### Minimum optical phonon frequency, lattice parameter a and maximum zone-centre phonon frequency without LO shift for a set of crystals of the Cu3Au type

For each of 18 crystals of the Cu3Au type, the table gives minimum optical phonon frequency, lattice parameter a and maximum zone-centre phonon frequency without LO shift. Values are results of CHGNet 0.3.0 calculations carried out with the chgnet package.

| crystal | min. optical phonon at Γ (cm⁻¹) | a (Å) | max. phonon at Γ, no LO shift (cm⁻¹) |
|---|---|---|---|
| Al3Co | −75 | 3.800 | 350.5 |
| LiAl3 | 149 | 4.026 | 325.2 |
| NiCu3 | 133 | 3.580 | 207.0 |
| Ni3Pt | 99 | 3.647 | 202.3 |
| AlPt3 | 42 | 3.925 | 194.1 |
| Cu3Pd | 105 | 3.713 | 191.0 |
| Cu3Au | 86 | 3.773 | 178.4 |
| Ni3Sb | 88 | 3.725 | 177.6 |
| Mg3Cd | 50 | 4.451 | 177.3 |
| MgAg3 | 73 | 4.170 | 154.7 |
| InPt3 | 71 | 4.051 | 143.2 |
| ZnPt3 | 65 | 3.934 | 142.1 |
| GaPt3 | 19 | 3.946 | 131.6 |
| Ag3Au | 68 | 4.160 | 112.4 |
| TaIr3 | 34 | 3.928 | 102.4 |
| Ag3Hg | 37 | 4.241 | 83.6 |
| LuIn3 | 33 | 4.608 | 59.8 |
| YSn3 | −34 | 4.712 | 59.4 |

YSn3 has the largest lattice parameter a in this set (4.712 Å). The smallest value is that of NiCu3 (3.580 Å). There is a tendency for the lattice parameter a to be smaller in crystals whose maximum zone-centre phonon frequency without LO shift is higher, with some exceptions. A counterexample is LiAl3 against Ni3Sb: its maximum zone-centre phonon frequency without LO shift is higher (325.2 cm⁻¹ against 177.6 cm⁻¹), but its lattice parameter a of 4.026 Å is larger than the 3.725 Å of Ni3Sb. Replacing one element by the next one down its group increases the lattice parameter a at every step: AlPt3 3.925 Å, GaPt3 3.946 Å, InPt3 4.051 Å. Averaged over the 3 crystals that contain nickel, the lattice parameter a is 3.651 Å, against 4.096 Å for the remaining crystals. Phonon frequencies are tabulated with imaginary values given a negative sign. Where a negative frequency appears, the structure is not stable in the form considered.